Table of volume per atom, formation energy and density for a set of crystals that contain nickel

The table below lists the volume per atom, formation energy and density of 12 crystals that contain nickel, all calculated with PBE in VASP.

| crystal | structure | volume per atom (Å³) | formation energy (eV/atom) | density (g/cm³) |
|---|---|---|---|---|
| Al3Ga3CoNiPt2 | Pm | 15.247 | -0.6089 | 8.69 |
| NaFeNiAs2 | I-4m2 | 17.574 | -0.3197 | 5.43 |
| FeNi6Pt | R-3m | 11.680 | -0.0685 | 10.72 |
| NiAgAsBr | R3m | 20.255 | -0.0777 | 6.59 |
| Al2Ni7Sn2 | P-6m2 | 13.650 | -0.2728 | 7.77 |
| CoNiSi2 | Pmm2 | 11.455 | -0.4624 | 6.30 |
| La2ZnNiS6 | R-3 | 20.010 | -1.1658 | 4.93 |
| NiIrW2 | Pmm2 | 14.401 | -0.1308 | 17.83 |
| Ni2Ag3 | P-3m1 | 16.439 | 0.3529 | 8.91 |
| Cd2Co3Ni3C2 | Pmmm | 11.378 | 0.0370 | 8.78 |
| Ti4Al4NiCu3 | Pm | 14.624 | -0.3370 | 5.19 |
| Ni2WMo2 | C2/m | 13.949 | 0.0847 | 11.74 |

As a rule, though not without exceptions, a crystal with a higher density in this table also has a higher formation energy. Not every crystal fits, though. Al3Ga3CoNiPt2 has a density of 8.69 g/cm³ against 5.43 g/cm³ for NaFeNiAs2, but its formation energy, at -0.6089 eV/atom, is lower than the -0.3197 eV/atom of NaFeNiAs2. The density hardly separates Al3Ga3CoNiPt2 from Cd2Co3Ni3C2 (8.69 g/cm³ against 8.78 g/cm³), while the formation energy does, at -0.6089 eV/atom and 0.0370 eV/atom.

Not every crystal here is known to be makeable. Calculations of this kind can't settle that, and some exist only on paper.